### Calculated change in volume per atom and distance to the site's neighbours for point defects in crystals that contain tellurium

The table below holds change in volume per atom and distance to the site's neighbours for 9 point defects in crystals that contain tellurium. All values were calculated with PBEsol using the unnamed plane-wave code.

| crystal | crystal structure | defect | change in volume (%) | mean distance to neighbours (Å) |
|---|---|---|---|---|
| Cd5Te2SeS2 | R3m | Br-doped, cell of 30 atoms | 0.46 | 2.886 |
| HgTe | zinc blende | 6.25% As | -1.74 | 2.565 |
| Ir3Te4Se4 | P-1 | S-doped, cell of 33 atoms | -0.47 | 2.453 |
| AlAgTe2 | I-42d | P-doped, cell of 32 atoms | -2.32 | 2.368 |
| ZnInAsTe | R3m | Cl-doped, cell of 28 atoms | 0.35 | 2.732 |
| Ge4Sn2Te3Se3 | Cm | 11.1% Sb | -0.66 | 2.944 |
| PdTe2 | CdI2 type | Cu-doped, cell of 27 atoms | -0.26 | 2.689 |
| Cd4TeS3 | R-3m | Al-doped, cell of 32 atoms | -0.74 | 2.529 |
| MgZn3TeS3 | P3m1 | P-doped, cell of 32 atoms | -2.79 | 2.293 |

Of all entries, Ge4Sn2Te3Se3 with 11.1% Sb has the largest distance to the site's neighbours and P-doped MgZn3TeS3 the smallest (2.944 Å and 2.293 Å). In most rows a larger distance to the site's neighbours goes with a larger change in volume per atom. Counterexample: distance to the site's neighbours of HgTe with 6.25% As is larger than that of S-doped Ir3Te4Se4 (2.565 Å, 2.453 Å), yet the change in volume per atom of HgTe with 6.25% As is smaller (-1.74 %, -0.47 %). Crystals that contain selenium: 3, mean distance to the site's neighbours 2.761 Å. All others: mean 2.529 Å.